All the values in the table below come from calculations, not measurements: PBE+D4 in CP2K was used to work out the minimum direct gap, mean nearest-neighbour distance and effective electron mass of 15 crystals of four elements.

| crystal | structure | minimum direct gap (eV) | mean nearest-neighbour distance (Å) | electron mass (mₑ) |
|---|---|---|---|---|
| K2NaGaP2 | Ibam | 1.391 | 2.7908 | 0.173 |
| ZnCdTeSe | Pmm2 | 0.593 | 2.6098 | 0.066 |
| Al2InSb2As | P3m1 | 0.321 | 2.5941 | 0.040 |
| SrZnAsF | P4/nmm | 0.722 | 2.5353 | 0.221 |
| ZnCd5Se3S3 | P3m1 | 0.635 | 2.5352 | 0.090 |
| Al6Sb3AsP2 | Pmm2 | 0.875 | 2.5036 | 0.273 |
| Al3SbAsP | Cm | 0.883 | 2.4308 | 0.325 |
| Al2Ga2As3P | Cm | 1.061 | 2.4087 | 0.091 |
| Li2CdSiSe4 | I-4 | 2.448 | 2.4012 | 0.258 |
| AlGa2InP4 | P-4m2 | 1.463 | 2.3887 | 0.192 |
| Al3GaInP5 | Imm2 | 1.466 | 2.3823 | 0.367 |
| K4LiInF8 | C2/m | 3.908 | 2.2466 | 0.911 |
| K4LiAlF8 | C2/m | 5.825 | 2.1117 | 0.612 |
| CuPH2O2 | C2/m | 1.138 | 1.5741 | 0.971 |
| Ba2H3NO6 | P-62m | 2.699 | 1.3849 | 3.892 |

Broadly speaking, where the effective electron mass is larger, the mean nearest-neighbour distance is smaller. Not every pair follows this. The mean nearest-neighbour distance of SrZnAsF (2.5353 Å) is larger than that of Al2Ga2As3P (2.4087 Å), even though SrZnAsF has a larger effective electron mass, 0.221 mₑ against 0.091 mₑ.